## Band gap and formation energy for a set of crystals that contain aluminium

Each row is one of 11 crystals that contain aluminium. The columns give the band gap and formation energy. These are calculated values, obtained with r2SCAN+D3(BJ) in GPAW 26.7.0.

| crystal | structure | band gap (eV) | formation energy (eV/atom) |
|---|---|---|---|
| Al3B5N8 | Amm2 | 3.131 | -0.9879 |
| AlB7N8 | Cm | 2.236 | -1.2039 |
| AlGaInP3 | P3m1 | 1.588 | -0.5077 |
| AlB4P2N3 | Cm | 1.058 | -0.5441 |
| AlB4As2N3 | Cm | 0.933 | -0.3597 |
| AlIn7Te8 | Cm | 0.715 | -0.4479 |
| AlB7As8 | Fmm2 | 0.663 | 0.3927 |
| Al3B5P8 | P3m1 | 0.000 | 0.0228 |
| NbAlAs2I2 | P2/m | 0.000 | -0.2752 |
| Al3B5As8 | P3m1 | 0.000 | 0.1839 |
| AlSb | I-4m2 | 0.000 | 0.1029 |

Sorting by band gap roughly reverses the order by formation energy. Crystals with a larger band gap mostly have a lower formation energy. The trend does not hold for AlB7As8 and Al3B5P8. Band gap: 0.663 eV for AlB7As8, 0.000 eV for Al3B5P8. Formation energy: 0.3927 eV/atom for AlB7As8, 0.0228 eV/atom for Al3B5P8. So AlB7As8 has the larger band gap, but its formation energy is higher. 4 crystals in the table contain nitrogen. Their mean band gap is 1.840 eV, against 0.424 eV for the rest.